Effective electron mass and band gap of crystals that contain hafnium

For each of 9 crystals that contain hafnium, the following table gives the effective electron mass and band gap as calculated with mBJ in VASP. For every crystal, the structure entering these calculations had first been relaxed with PBEsol.

| crystal | structure | electron mass (mₑ) | band gap (eV) |
|---|---|---|---|
| HfTiGe2O6 | I4mm | 0.46 | 2.33 |
| ZrHfPb2O6 | I4/m | 0.37 | 3.19 |
| HfTi3O8 | C222 | 0.98 | 3.29 |
| HfSi2Ge2Sn3O16 | C2 | 0.37 | 3.79 |
| Zr2HfTiO8 | C222 | 1.27 | 4.01 |
| SrHf2PbO6 | P4_2/mcm | 0.72 | 4.37 |
| Zr3Hf2O10 | C2/m | 1.29 | 4.73 |
| ZrHfO4 | Pc | 1.68 | 5.02 |
| Hf2CO6 | C222 | 1.57 | 6.65 |

Crystals with a larger band gap tend to have a larger effective electron mass as well. This does not hold for HfSi2Ge2Sn3O16 compared with HfTiGe2O6. With a larger band gap, 3.79 eV versus 2.33 eV, HfSi2Ge2Sn3O16 nonetheless has a smaller effective electron mass, 0.37 mₑ versus 0.46 mₑ.